For 11 crystals that contain niobium, Grüneisen parameter and Debye temperature were calculated with PBEsol in VASP 6.6.1 and are given in the table. The mean atomic mass was not calculated but followed from the formula.

| crystal | mean atomic mass (u) | Grüneisen parameter at 300 K | elastic Debye temperature (K) |
|---|---|---|---|
| Ti3NbH8 (Pm-3m) | 20 | 1.012 | 244.95 |
| NbCu3S4 (P-43m) | 51 | 0.853 | 311.49 |
| Nb4FeRu3Sb4 (P-43m) | 101 | 1.626 | 360.32 |
| NbVIr6 (Fm-3m) | 162 | 2.399 | 475.27 |
| NbWC (P4/nmm) | 96 | 1.581 | 505.46 |
| NbRh3 (Cu3Au type) | 100 | 2.243 | 512.78 |
| TaNbAl6 (Cmmm) | 54 | 1.530 | 573.14 |
| TaNbB2 (P4/mmm) | 74 | 1.404 | 587.11 |
| NbP2 (C2/m) | 52 | 1.132 | 591.56 |
| Hf3NbC4 (Pm-3m) | 85 | 1.772 | 601.84 |
| HfNbB4 (Pmmm) | 52 | 1.593 | 790.77 |

In Debye temperature, the table spanned 244.95 K (Ti3NbH8) to 790.77 K (HfNbB4). No clear relation between Grüneisen parameter and Debye temperature was found in this table.